### Calculated volume per atom and formation energy for crystals of two elements

Here we look at 9 crystals of two elements. For each one, the table gives the volume per atom and formation energy as calculated with SevenNet-l3i5+D3(BJ) using SevenNet.

```
crystal          volume per atom (Å³)  formation energy (eV/atom)
Y2O3 (P-3m1)                    13.64                      -3.586
HfO2 (rutile)                   12.56                      -3.586
CdF2 (P-3m1)                    13.57                      -2.187
YI3 (R-3)                       40.55                      -1.744
CdCl2 (P-3m1)                   24.80                      -1.202
BaH2 (fluorite)                 20.91                      -0.553
RbN3 (R-3m)                     23.01                      -0.274
LiN3 (R-3m)                     10.88                      -0.270
Ge3N4 (I-43d)                   11.38                      -0.156
```

- Look at RbN3 next to LiN3. Both have about the same formation energy (-0.274 eV/atom against -0.270 eV/atom), but the volume per atom is 23.01 Å³ for RbN3 and 10.88 Å³ for LiN3.
- Within this table, knowing the formation energy of a crystal does not help to predict its volume per atom in any clear way.
- The 3 crystals that contain nitrogen have a mean formation energy of -0.233 eV/atom. For the others, the mean is -2.143 eV/atom.